**Calculated substitution energy and distance to the site's neighbours of point defects in crystals that contain tantalum**

The table below gives calculated values of the substitution energy and distance to the site's neighbours for 9 point defects in crystals that contain tantalum. All calculations used PBEsol as implemented in VASP.

```json
[
  {"crystal": "HfTaNb2C4", "crystal structure": "P4/mmm", "defect": "Sn-doped, cell of 32 atoms", "substitution energy (eV)": 5.401, "mean distance to neighbours (Å)": 2.291},
  {"crystal": "Hf2TaNbN4", "crystal structure": "P-6m2", "defect": "Na-doped, cell of 32 atoms", "substitution energy (eV)": 1.749, "mean distance to neighbours (Å)": 2.293},
  {"crystal": "Ta2S5", "crystal structure": "Pmmn", "defect": "W-doped, cell of 28 atoms", "substitution energy (eV)": 1.528, "mean distance to neighbours (Å)": 2.313},
  {"crystal": "TaNbCo4", "crystal structure": "F-43m", "defect": "W-doped, cell of 24 atoms", "substitution energy (eV)": 0.555, "mean distance to neighbours (Å)": 2.758},
  {"crystal": "Sc3Ta3Al2N2", "crystal structure": "Amm2", "defect": "Zn-doped, cell of 30 atoms", "substitution energy (eV)": 0.257, "mean distance to neighbours (Å)": 2.940},
  {"crystal": "TiTaAl4", "crystal structure": "Amm2", "defect": "Si-doped, cell of 36 atoms", "substitution energy (eV)": -0.026, "mean distance to neighbours (Å)": 2.812},
  {"crystal": "Ta", "crystal structure": "bcc", "defect": "Mo-doped, cell of 32 atoms", "substitution energy (eV)": -0.350, "mean distance to neighbours (Å)": 2.788},
  {"crystal": "TaNbC2", "crystal structure": "P3m1", "defect": "Zr-doped, cell of 48 atoms", "substitution energy (eV)": -0.661, "mean distance to neighbours (Å)": 2.269},
  {"crystal": "Ti2TaNbRu4", "crystal structure": "R-3m", "defect": "Zr-doped, cell of 32 atoms", "substitution energy (eV)": -0.865, "mean distance to neighbours (Å)": 2.719}
]
```

Comparing the substitution energy with the distance to the site's neighbours across the table reveals no clear trend. Separating the 5 crystals that contain niobium from the rest gives mean distances to the site's neighbours of 2.466 Å and 2.713 Å, respectively.